**Calculated minimum direct gap, electron affinity and ionisation energy of films with (11-20) faces**

Listed below are 15 films with (11-20) faces, each with its minimum direct gap, electron affinity and ionisation energy as calculated with PBEsol in Quantum ESPRESSO.

| crystal | crystal structure | film | minimum direct gap (eV) | electron affinity (eV) | ionisation energy (eV) |
|---|---|---|---|---|---|
| K4ZnAs2(11-20) | R-3m | 5.7 Å | 0.556 | 1.575 | 2.131 |
| Ga2In2SbAsN2(11-20) | – | 7 Å, Sb at the surface | 0.432 | 4.242 | 4.412 |
| Sc2AlGaN4(11-20) | P3m1 | 6.6 Å | 2.242 | 2.328 | 4.570 |
| Al2Ga3Sb5(11-20) | R3m | 8.7 Å | 0.993 | 4.106 | 4.683 |
| In5Sb2As3(11-20) | R3m | 8.9 Å | 0.736 | 4.022 | 4.758 |
| GaInAsP(11-20) | – | 8 Å, As at the surface | 1.433 | 3.816 | 5.230 |
| GaIn4As3P2(11-20) | R3m | 4.2 Å | 1.756 | 3.658 | 5.266 |
| Ga4CdAs4S(11-20) | R3m | 4.0 Å | 1.950 | 3.645 | 5.344 |
| Al2GaN3(11-20) | P3m1 | 4.7 Å | 1.603 | 3.870 | 5.363 |
| Hg5Se4S(11-20) | R3m | 4.3 Å | 1.133 | 4.242 | 5.374 |
| Zn5Te4Se(11-20) | R3m | 4.2 Å | 2.401 | 3.042 | 5.443 |
| Al2GaAs2P(11-20) | P3m1 | 4.0 Å | 1.957 | 3.800 | 5.622 |
| AgHF2(11-20) | R-3m | 7.4 Å | 1.858 | 4.173 | 6.027 |
| MgZn2CdS4(11-20) | P3m1 | 7.8 Å | 2.511 | 3.759 | 6.270 |
| Ca2BrCl3(11-20) | P-6m2 | 7.1 Å | 4.242 | 2.124 | 6.339 |

Where the minimum direct gap is larger, the ionisation energy is usually higher too. Against this tendency, Sc2AlGaN4(11-20) has a larger minimum direct gap than Hg5Se4S(11-20) (2.242 eV against 1.133 eV) but a lower ionisation energy (4.570 eV against 5.374 eV). With 4.242 eV, Ca2BrCl3(11-20) has the largest minimum direct gap in the table, and Ga2In2SbAsN2(11-20) has the smallest, at 0.432 eV.